The density and effective electron mass shown here for 11 crystals of space group Pm are calculated values. VASP 6.6.1 was used, with LDA as the method. The mean atomic mass column is obtained from the formula alone, not from the calculations.

```
crystal       mean atomic mass (u)  density (g/cm³)  electron mass (mₑ)
Mg2Sc2AlGaO8                 25.94            4.026                0.46
ScAlGa2N4                    33.43            4.806                0.28
YScAlGaN4                    35.82            4.641                0.33
BaCaTi2O6                    36.91            5.192                0.63
BaCaZr2O6                    45.59            5.364                0.55
Ge3Sn3N8                     49.01            5.902                0.18
SiGePb2O8                    53.59            8.107                0.32
TaSbO5                       54.67            6.708                0.49
BaCaHf2O6                    63.04            7.637                0.52
YAlGa2As4                    69.38            4.676                0.08
Hf3GeSn4N8                   74.69            8.014                0.45
```

In this table, effective electron mass and density do not appear to be related in any clear way.